Sheets that contain selenium, with calculated mean nearest-neighbour distance and energy above the bulk

The table lists 10 sheets that contain selenium with their mean nearest-neighbour distance and energy above the bulk. All values were calculated with LDA in CP2K.

```
crystal	form	mean nearest-neighbour distance (Å)	energy above the bulk (J/m²)
GaInSeS	2 layers	2.475	0.19
GaTlSeS	2 layers	2.501	0.19
SnSe2	4 layers	2.697	0.22
ZrSnSe3S	2 layers	2.602	0.23
TiSn2Se2S4	2 layers	2.490	0.23
Ti3SnSe8	2 layers	2.535	0.26
GaSb3Te2Se4	single layer	2.748	0.28
BiSbTe2Se	single layer	2.954	0.34
Ge2Sb4Te7Se	single layer	2.895	0.35
ScSbTeSe2	2 layers	2.774	0.40
```

Among the crystals, 4 contain tellurium. Their mean energy above the bulk is 0.34 J/m², against 0.22 J/m² for the rest. In most cases, the crystal with the larger mean nearest-neighbour distance also has the higher energy above the bulk. Some pairs break this pattern. SnSe2 and Ti3SnSe8 form an exception. The mean nearest-neighbour distance of SnSe2 is 2.697 Å, against 2.535 Å for Ti3SnSe8. The energy above the bulk of SnSe2 is 0.22 J/m², which is lower than the 0.26 J/m² of Ti3SnSe8.